**Calculated density and density of states near the Fermi level of crystals that contain hydrogen**

This memo collects calculated density and density of states near the Fermi level for 10 crystals that contain hydrogen. The calculations were run with PBEsol in VASP.

| crystal | structure | density (g/cm³) | DOS within 0.2 eV of the Fermi level (states/eV per atom) |
|---|---|---|---|
| TbH2 | fluorite | 7.7 | 3.27 |
| TiH2 | fluorite | 4.0 | 0.56 |
| ZrNiH2 | Cmmm | 7.3 | 0.45 |
| NbSnH4 | R-3m | 6.9 | 0.41 |
| PtH | rock salt | 18.3 | 0.26 |
| Na2LiH6 | P-62m | 1.1 | 0.26 |
| TlH | rock salt | 10.1 | 0.25 |
| ZnCuH2 | P4/mmm | 6.5 | 0.24 |
| YGaTe2H2 | Pmm2 | 6.0 | 0.20 |
| LiAg3Pt2H4 | C2 | 10.9 | 0.13 |

At the upper end of the density values is PtH, with 18.3 g/cm³. At the lower end is Na2LiH6, with 1.1 g/cm³. Knowing the density of a crystal in this table says little about its density of states near the Fermi level.